Calculations with r2SCAN, carried out in VASP, provide the melting point, minimum optical phonon frequency and band gap of the 10 crystals of three elements listed in the table below. Melting points come from a machine-learned potential, with a correction to r2SCAN.

```
crystal	structure	melting point (K)	min. optical phonon at Γ (cm⁻¹)	band gap (eV)
YTlS2	R-3m	1509.3	47	1.78
CdSiP2	I-42d	1377.7	70	1.61
ScTlSe2	R-3m	1364.6	45	0.92
CaAl2Si2	P-3m1	1309.0	128	0.00
InAgS2	I-42d	1203.8	31	0.81
CdSiAs2	I-42d	1177.7	51	1.08
InAgSe2	I-42d	1021.7	24	0.37
TlBiSe2	R-3m	1006.6	40	0.46
CaClF	P4/nmm	929.7	147	6.30
TlBiTe2	R-3m	901.4	42	0.66
```

Within this table, the band gap and the melting point show no clear relation to each other. The melting point ranges from 901.4 K for TlBiTe2 to 1509.3 K for YTlS2.